Results for selenium-doped crystals that contain sulfur: gap between filled and empty levels and substitution energy

Entries: 8 selenium-doped crystals that contain sulfur. Columns: gap between filled and empty levels and substitution energy, as calculated with r2SCAN+D3(BJ) in VASP.

| crystal | crystal structure | defect | gap between filled and empty levels (eV) | substitution energy (eV) |
|---|---|---|---|---|
| GaS | P6_3/mmc | Se-doped, cell of 32 atoms | 1.87 | 0.35 |
| SiS2 | CdI2 type | Se-doped, cell of 54 atoms | 1.60 | 0.58 |
| WS2 | R3m | Se-doped, cell of 36 atoms | 1.16 | 0.57 |
| ZrHfS4 | P-3m1 | Se-doped, cell of 24 atoms | 1.15 | 0.50 |
| WMoTeS3 | P3m1 | Se-doped, cell of 24 atoms | 0.61 | 0.50 |
| InSbTe2S | R3m | Se-doped, cell of 35 atoms | 0.47 | -0.19 |
| Mo2TeS3 | P3m1 | Se-doped, cell of 24 atoms | 0.41 | -1.02 |
| Mo4Te3S5 | P3m1 | Se-doped, cell of 48 atoms | 0.00 | 0.31 |

Where the gap between filled and empty levels is larger, the substitution energy is higher in most cases. Se-doped GaS and Se-doped WS2 run against this: Se-doped GaS has the larger gap between filled and empty levels (1.87 eV against 1.16 eV), yet its substitution energy is lower, 0.35 eV against 0.57 eV. Of the entries, 4 contain tellurium. Their gap between filled and empty levels averages 0.37 eV, that of the others 1.45 eV.

Defect energies are for neutral defects, with atoms exchanged with the pure elements.